**Calculated distance to the site's neighbours and change in volume per atom for point defects in crystals that contain cobalt**

Listed here are 20 point defects in crystals that contain cobalt together with their distance to the site's neighbours and change in volume per atom, which were obtained from MACE-MPA-0 calculations in MACE.

```
crystal,crystal structure,defect,mean distance to neighbours (Å),change in volume (%)
NbCoSb,half-Heusler,"As-doped, cell of 24 atoms",2.527,-1.25
CoMoSi,half-Heusler,"Ni-doped, cell of 24 atoms",2.421,-0.02
Co2Mo,I4_1/amd,"W-doped, −1.2% biaxial strain in the (001) plane, cell of 24 atoms",2.746,-0.02
CoP3,Im-3,"Pt-doped, cell of 32 atoms",2.370,1.93
Fe3Co2Ni7,Pmm2,14.3% Pt,2.594,4.24
Ti4Co4SbAs3,P-43m,"Sc-doped, cell of 24 atoms",2.571,0.77
Fe9CoPt2,P2/m,11.1% Mn,2.752,0.48
Nb4Co4Sn3Pb,P-43m,"As-doped, cell of 24 atoms",2.494,-1.48
Mn2GaCo,F-43m,"Si-doped, cell of 32 atoms",2.433,-1.21
CoSi,CsCl type,3.12% In,2.579,2.38
CoCu4,C2/m,8.33% Ni,2.543,-0.72
MnCo2Sn,Heusler,"Bi-doped, cell of 32 atoms",2.629,1.06
NbAl2Co,P4/mmm,12.5% Hf,2.765,0.86
CoNiSi4,R-3m,"Sn-doped, cell of 24 atoms",2.646,3.15
ScNbCo2Sb2,R3m,"Lu-doped, cell of 24 atoms",2.893,0.94
Co2Si,Pnma,"Al-doped, cell of 24 atoms",2.454,1.06
Fe2Co3,I4/mmm,25% Zn,2.501,0.73
MnAlCoSi,F-43m,"As-doped, cell of 32 atoms",2.465,1.03
CoCuO4,Cmmm,"Au-doped, cell of 24 atoms",2.024,3.76
Co5Pd,P4/mmm,5% Cu,2.537,0.40
```

Across the table, the change in volume per atom ranges from -1.48 % for As-doped Nb4Co4Sn3Pb to 4.24 % for Fe3Co2Ni7 with 14.3% Pt. Comparing the change in volume per atom with the distance to the site's neighbours across the table reveals no systematic trend. The 4 crystals that contain niobium have a mean change in volume per atom of -0.23 %, compared with 1.19 % for the rest.